Computed formation energy, mean nearest-neighbour distance, lattice parameter b and density for crystals of space group Ama2

The following table presents calculated values of the formation energy, mean nearest-neighbour distance, lattice parameter b and density for 7 crystals of space group Ama2. The calculations were performed in CP2K with PBEsol.

| crystal | formation energy (eV/atom) | mean nearest-neighbour distance (Å) | b (Å) | density (g/cm³) |
|---|---|---|---|---|
| TaW3 | 0.048 | 2.6081 | 7.18 | 18.57 |
| InAgS2 | −0.411 | 2.4638 | 8.19 | 4.92 |
| W3Mo | 0.100 | 2.5842 | 7.09 | 16.95 |
| ZnAg2SnTe4 | −0.201 | 2.6930 | 9.05 | 5.83 |
| TiW3 | 0.059 | 2.5794 | 7.08 | 15.68 |
| NbW3 | 0.082 | 2.6050 | 7.17 | 16.35 |
| ZnIn2S4 | −0.677 | 2.3990 | 7.70 | 4.27 |

- The highest density in the table belongs to TaW3, at 18.57 g/cm³, while the lowest is that of ZnIn2S4, at 4.27 g/cm³.
- Crystals with a higher formation energy tend to have a higher density as well, although the relation is not strict.
- NbW3 departs from this tendency: its formation energy is higher than that of TaW3 (0.082 eV/atom against 0.048 eV/atom), yet its density is lower (16.35 g/cm³ against 18.57 g/cm³).
- Among the 4 crystals that contain tungsten, the density averages 16.89 g/cm³, whereas the remaining crystals average 5.01 g/cm³.